How crystals that contain nitrogen differ in volume per atom, density, density of states near the Fermi level and Fermi velocity

The table below lists the volume per atom, density, density of states near the Fermi level and Fermi velocity of 10 crystals that contain nitrogen, all calculated with rev-vdW-DF2 in VASP.

```
crystal          volume per atom (Å³)  density (g/cm³)  DOS within 0.2 eV of the Fermi level (states/eV per atom)  mean Fermi velocity (×10⁵ m/s)
MoN (NiAs type)                  10.0             9.17                                                        0.5                           6.808
TiNbCN (R3m)                     10.5             6.61                                                        0.4                           6.116
GaBAsN (P3m1)                    14.2             4.95                                                        0.2                           9.895
SiSnN2 (P-6m2)                   14.5             4.99                                                        0.5                           4.161
AlCuBrN (R3m)                    17.0             4.52                                                        0.4                           3.038
BaRuN2 (R3m)                     17.1             6.49                                                        0.6                           2.653
PaN (wurtzite)                   18.2            11.15                                                        1.3                           1.911
CaSiN2 (P-6m2)                   18.9             2.11                                                        0.8                           3.100
HgSnPN (P-6m2)                   21.2             7.14                                                        0.7                           3.583
GaInBiN (P3m1)                   23.2             7.28                                                        0.2                           9.490
```

PaN tops the list for density with 11.15 g/cm³, while CaSiN2 comes last with 2.11 g/cm³. Knowing the density of states near the Fermi level of a crystal here says little about its density.